# Results for films that contain rhodium: density of states near the Fermi level and work function

Each of the 10 films that contain rhodium in the table has its density of states near the Fermi level and work function listed, as calculated with PBEsol in VASP.

```
crystal	crystal structure	film	DOS within 0.2 eV of the Fermi level (states/eV per atom)	work function (eV)
Al3Rh2Ir(001)	C2/m	12.6 Å	0.29	5.021
Al2RhOs(110)	Heusler	8.4 Å	0.59	4.942
YRh(110)	CsCl type	7.2 Å	0.64	3.749
MnRh2Sn(110)	Heusler	6.6 Å	0.72	4.590
NbRh(101)	–	11 Å, Nb at the surface	0.73	4.356
VRh2Sn(100)	I4/mmm	4.0 Å	0.94	4.645
RhIr3(100)	I4/mmm	5.7 Å	1.31	5.431
RhRu2(001)	Cmcm	10.7 Å	1.32	5.251
TiRh(11-20)	WC type	7.1 Å	1.51	4.038
RhRu(11-20)	WC type	5.4 Å	1.82	4.695
```

Of all entries, RhRu(11-20) has the highest density of states near the Fermi level (1.82 states/eV per atom) and Al3Rh2Ir(001) the lowest density of states near the Fermi level (0.29 states/eV per atom). In this table, the work function and the density of states near the Fermi level are not related in any clear way. The work function hardly differs between VRh2Sn(100) and RhRu(11-20), at 4.645 eV and 4.695 eV, while the density of states near the Fermi level is 0.94 states/eV per atom for VRh2Sn(100) and 1.82 states/eV per atom for RhRu(11-20).